The table lists the effective electron mass, effective hole mass and band gap of 10 crystals of space group P-3m1, calculated with GLLB-SC in GPAW. Input structures were relaxed with PBE in a separate step. The mean atomic mass column is obtained from composition alone, not from the calculations.

| crystal | electron mass (mₑ) | hole mass (mₑ) | band gap (eV) | mean atomic mass (u) |
|---|---|---|---|---|
| BaSrMg4Bi4 | 0.1 | 0.16 | 1.3 | 116 |
| Cd2PbSe2S | 0.2 | 0.55 | 0.7 | 104 |
| Ba2MgBr6 | 0.5 | 3.68 | 5.8 | 86 |
| BaCd2P2 | 0.2 | 0.22 | 1.4 | 85 |
| BaSrMg4Sb4 | 0.4 | 0.28 | 1.9 | 81 |
| BaSrMg4As4 | 0.5 | 0.33 | 2.4 | 62 |
| Ba2MgF6 | 0.6 | 2.43 | 10.6 | 46 |
| Y2O3 | 0.9 | 1.11 | 7.5 | 45 |
| BaSrMg4P4 | 0.5 | 0.42 | 2.6 | 45 |
| ScInCu2O4 | 0.5 | 2.87 | 2.1 | 44 |

The data show a general trend of effective electron mass rising with band gap. BaSrMg4Bi4 deviates from this trend: its band gap (1.3 eV) exceeds that of Cd2PbSe2S (0.7 eV), yet its effective electron mass (0.1 mₑ) is smaller than that of Cd2PbSe2S (0.2 mₑ).

The largest band gap is found for Ba2MgF6, the smallest band gap for Cd2PbSe2S. Along the series BaSrMg4P4 2.6 eV, BaSrMg4As4 2.4 eV, BaSrMg4Sb4 1.9 eV, BaSrMg4Bi4 1.3 eV, the band gap decreases at each step down the group.